### Calculated formation energy and mean nearest-neighbour distance for crystals of space group C2 that contain oxygen

For 7 crystals of space group C2 that contain oxygen, I calculated formation energy and mean nearest-neighbour distance with SevenNet-l3i5 in SevenNet, and the table collects them. The column for mean atomic mass doesn't depend on the calculations at all, only on the formula.

```
crystal	mean atomic mass (u)	formation energy (eV/atom)	mean nearest-neighbour distance (Å)
YScSi2O7	27.5	-3.19	1.74
Na2TaNbO6	41.6	-2.50	2.06
Si2GeSnO8	31.3	-2.11	1.67
TiGe4SnO12	36.1	-1.83	1.78
GeSnO4	42.6	-1.44	1.83
Au2AsPO8	52.3	-1.00	1.71
In3Cu5O4	60.5	-0.45	1.97
```

Of all entries, In3Cu5O4 shows the highest formation energy, -0.45 eV/atom, and YScSi2O7 the lowest, -3.19 eV/atom. There is a tendency for mean atomic mass and formation energy to rise together: where the mean atomic mass is higher, the formation energy is usually higher too. Not every crystal follows the trend. For Na2TaNbO6 the mean atomic mass is 41.6 u, higher than the 31.3 u of Si2GeSnO8, and still its formation energy (-2.50 eV/atom) is lower than that of Si2GeSnO8 (-2.11 eV/atom).